# Band gap, ionisation energy and electron affinity of films that contain tin

Using PBE in GPAW, we obtained the band gap, ionisation energy and electron affinity of 13 films that contain tin. The table shows them. We used structures relaxed with PBEsol.

```
crystal         crystal structure                    film  band gap (eV)  ionisation energy (eV)  electron affinity (eV)
PbSnS2(110)                P4/mmm                   5.8 Å            1.4                     4.2                     2.8
Si5Sn(11-20)                 P3m1         5.9 Å, H-capped            1.6                     4.8                     3.2
GeSnSeS(110)               Pmc2_1                   5.8 Å            1.3                     4.7                     3.5
Ge2Sn(11-20)                 P3m1         8.5 Å, H-capped            0.8                     4.3                     3.5
Mg2SnO4(010)                 Pbam                   9.8 Å            3.0                     6.8                     3.8
Sn2TeS(010)                    Cm                   8.5 Å            0.7                     4.5                     3.8
GeSnTe2(010)                   Cm                   6.4 Å            0.4                     4.4                     4.0
Sn7Se5S2(110)                C2/m                   8.1 Å            0.7                     4.7                     4.1
CdSnAs2(110)                I-42d                   4.3 Å            1.1                     5.2                     4.1
SrSnS2(110)                     –  8 Å, Sn at the surface            1.0                     5.2                     4.2
HgSnN2(11-20)                 R3m                   3.6 Å            0.9                     5.3                     4.4
Hf3Sn2O10(100)                  –  9 Å, Sn at the surface            0.6                     5.5                     4.9
SnO2(001)                  rutile                   6.4 Å            0.9                     6.9                     6.0
```

For electron affinity, SnO2(001) stands at the top with 6.0 eV. PbSnS2(110) stands at the bottom with 2.8 eV. Electron affinity and ionisation energy mostly rise together. A larger electron affinity usually comes with a higher ionisation energy. Compare GeSnTe2(010) with Si5Sn(11-20). The electron affinity of GeSnTe2(010) is larger, at 4.0 eV against 3.2 eV. But its ionisation energy is lower, at 4.4 eV against 4.8 eV. SrSnS2(110) and Mg2SnO4(010) also break the trend. SrSnS2(110) has the larger electron affinity (4.2 eV vs. 3.8 eV), yet its ionisation energy is lower than that of Mg2SnO4(010) (5.2 eV vs. 6.8 eV). For the 3 crystals that contain oxygen, the electron affinity averages 4.9 eV. The remaining crystals average 3.8 eV.